### Crystals that contain arsenic: minimum direct gap and effective hole mass

Listed: minimum direct gap and effective hole mass of 11 crystals that contain arsenic. All values were calculated with r2SCAN in VASP. Prior to these calculations, all structures had been relaxed with PBEsol.

| crystal | structure | minimum direct gap (eV) | hole mass (mₑ) |
|---|---|---|---|
| Al6InSb5As2 | Imm2 | 1.1 | 0.193 |
| Al4As3P | R3m | 2.6 | 0.304 |
| Al8SbAs7 | Pm | 1.6 | 0.329 |
| BaCdAsF | P4/nmm | 1.3 | 0.424 |
| MgSiAs2 | Pna2_1 | 2.0 | 0.331 |
| La2AsN | P3m1 | 1.5 | 0.852 |
| Al3Ga2As3P2 | Cm | 2.1 | 0.254 |
| Al6As5P | P3m1 | 2.5 | 0.295 |
| Al3AsP2 | Cc | 2.0 | 0.338 |
| Al3AsP2 | P3m1 | 2.9 | 0.335 |
| Ga5AsP4 | R3m | 1.7 | 0.229 |

The effective hole mass does not follow the minimum direct gap in any clear way here. The effective hole mass ranges from 0.193 mₑ for Al6InSb5As2 to 0.852 mₑ for La2AsN. Mean effective hole mass: 0.293 mₑ for the 7 crystals that contain aluminium, 0.459 mₑ for all others.